## Computed volume per atom and density for crystals that contain gold

Below are the volume per atom and density of 14 crystals that contain gold. All values come from calculations with CHGNet 0.3.0 in the chgnet package.

```
crystal              volume per atom (Å³)  density (g/cm³)
KAu2 (P6_3/mmc)                     25.09             9.55
Ni3Ag3Au2Sn4 (P2/m)                 18.33            10.33
NiAu (C2/m)                         14.50            14.64
CoCuAu2 (C2/m)                      15.11            14.19
CuAu3 (Cu3Au type)                  16.65            16.32
LaAu2Si2 (I4/mmm)                   19.85             9.85
Au5Sn (R32)                         19.09            16.00
AgAu (Pmma)                         18.01            14.05
Au3Pd (P-6m2)                       17.43            16.61
AuPd3 (Cmmm)                        16.04            13.36
Ag3Au (Cu3Au type)                  17.99            12.01
LuAu (CsCl type)                    22.06            14.00
InCuAu2Sn (P3m1)                    21.01            10.92
CsAu (CsCl type)                    42.91             6.38
```

The density ranges from 6.38 g/cm³ for CsAu to 16.61 g/cm³ for Au3Pd. In general, a larger volume per atom goes with a lower density in this table.

With a volume per atom of 19.09 Å³, Au5Sn exceeds AuPd3 (16.04 Å³) in this respect, yet the density of Au5Sn, 16.00 g/cm³, is higher than that of AuPd3, 13.36 g/cm³. In spite of the larger volume per atom of Au5Sn, its atoms weigh 183.9 u on average against 129.1 u for AuPd3, and this makes Au5Sn the denser crystal.